Using r2SCAN in VASP 6.6.1, the mean nearest-neighbour distance and density were calculated for 11 crystals that contain silver, and these values make up the table below.

| crystal | structure | mean nearest-neighbour distance (Å) | density (g/cm³) |
|---|---|---|---|
| Ag2HgSnSe2S2 | Fmm2 | 2.51 | 5.953 |
| Ag2HgGeTe3Se | Cm | 2.59 | 6.436 |
| Ag4WO4 | I4/mmm | 2.11 | 8.829 |
| CuAgHgSnS4 | I-4 | 2.38 | 5.604 |
| Zr5AgSn3 | P6_3/mcm | 2.93 | 7.802 |
| Ag4TeSe5 | I4/m | 2.74 | 7.249 |
| GaCd2AgO4 | I-4 | 2.01 | 6.435 |
| TaAgO3 | R-3c | 2.08 | 9.204 |
| Ag3Sn | Fm-3m | 2.91 | 9.656 |
| CdCuAgGeSe4 | I-4 | 2.46 | 5.651 |
| La5AgPb3 | P6_3/mcm | 3.30 | 8.057 |

The mean nearest-neighbour distance does not follow the density in any obvious pattern across this set of crystals. A useful comparison is between Ag2HgGeTe3Se and GaCd2AgO4: their density is very similar at 6.436 g/cm³ and 6.435 g/cm³, while their mean nearest-neighbour distance is clearly different at 2.59 Å and 2.01 Å.